### Table of density, mean nearest-neighbour distance and formation energy for crystals that contain titanium

Listed are 12 crystals that contain titanium with their density, mean nearest-neighbour distance and formation energy, all calculated with LDA as implemented in VASP 6.6.1.

| crystal | structure | density (g/cm³) | mean nearest-neighbour distance (Å) | formation energy (eV/atom) |
|---|---|---|---|---|
| Ti2W2SiGe | P4mm | 10.20 | 2.55 | -0.40 |
| TiAlWC | P-6m2 | 8.66 | 2.25 | -0.42 |
| TiCo2Bi | Heusler | 11.22 | 2.62 | -0.04 |
| TiNb2N3 | P-3m1 | 7.55 | 2.15 | -1.59 |
| Ti2WMoO8 | Cm | 5.90 | 1.85 | -2.85 |
| TiNi2Pt | Heusler | 12.10 | 2.52 | -0.51 |
| BaCaTi2O6 | Pm | 5.19 | 2.02 | -3.52 |
| Ti4NbN5 | R-3m | 6.29 | 2.10 | -2.04 |
| ZrTi2Pb3O9 | Pmm2 | 8.18 | 2.01 | -2.72 |
| TiGa2Ag | P4/mmm | 8.13 | 2.74 | -0.35 |
| Ca2LiLaTi4O12 | I4/mmm | 4.55 | 2.06 | -3.46 |
| Hf2Ti2CN | P2 | 9.54 | 2.11 | -1.09 |

The density of TiNi2Pt, 12.10 g/cm³, is the highest density listed, while that of Ca2LiLaTi4O12, 4.55 g/cm³, is the lowest density. A higher formation energy generally goes with a higher density across these crystals. TiGa2Ag and TiNi2Pt go against this tendency: TiGa2Ag has the higher formation energy (-0.35 eV/atom against -0.51 eV/atom), yet its density is lower (8.13 g/cm³ against 12.10 g/cm³). Averaged over the 4 crystals that contain oxygen, the density is 5.96 g/cm³, compared with 9.21 g/cm³ for the rest.